This table holds calculated maximum atomic spin moment, change in volume per atom, maximum gap near the Fermi level and distance to the site's neighbours of 10 point defects in crystals that contain germanium. Method: PBE, program: GPAW.

| crystal | crystal structure | defect | max. spin moment of an atom (μB) | change in volume (%) | max. gap near the Fermi level (eV) | mean distance to neighbours (Å) |
|---|---|---|---|---|---|---|
| Si2GeN4 | I-42d | 25% In | 0.09 | 10.4 | 1.7 | 2.042 |
| Mg2SiGeN4 | Pc | S-doped, cell of 32 atoms | 0.13 | 4.4 | 2.4 | 2.326 |
| BaSr2MgGe2O8 | P-3m1 | P-doped, cell of 28 atoms | 0.27 | 4.4 | 2.2 | 2.201 |
| Ge2Se3S | C2 | Br-doped, +2% biaxial strain in the (100) plane, cell of 36 atoms | 0.08 | 1.8 | 0.9 | 2.566 |
| Si5GeN8 | Pm | 6.25% C | 0.23 | 1.3 | 2.1 | 1.851 |
| Ge3N4 | I-43d | 6.25% C | 0.24 | 1.0 | 0.8 | 1.925 |
| SiGeO4 | C2 | 6.25% N | 0.28 | -0.2 | 1.8 | 1.716 |
| GeSnSe4 | I-4 | In-doped, +1.5% biaxial strain in the (001) plane, cell of 30 atoms | 0.05 | -0.3 | 1.4 | 2.633 |
| Zr2SiGeO8 | I-4 | Ta-doped, cell of 24 atoms | 0.68 | -1.2 | 3.2 | 2.180 |
| TiGeSn2Se8 | P-4 | In-doped, cell of 24 atoms | 0.06 | -1.9 | 0.9 | 2.626 |

A smaller distance to the site's neighbours is mostly found in crystals whose maximum atomic spin moment is larger. The trend fails for Ta-doped Zr2SiGeO8 against Si5GeN8 with 6.25% C. Maximum atomic spin moment: 0.68 μB and 0.23 μB. Distance to the site's neighbours: 2.180 Å and 1.851 Å. So Ta-doped Zr2SiGeO8 has the larger maximum atomic spin moment, yet its distance to the site's neighbours is larger. Ta-doped Zr2SiGeO8 has the largest maximum atomic spin moment in the table, 0.68 μB, and In-doped GeSnSe4 the smallest, 0.05 μB. 3 crystals here contain oxygen. Their maximum atomic spin moment averages 0.41 μB, against 0.13 μB for the others.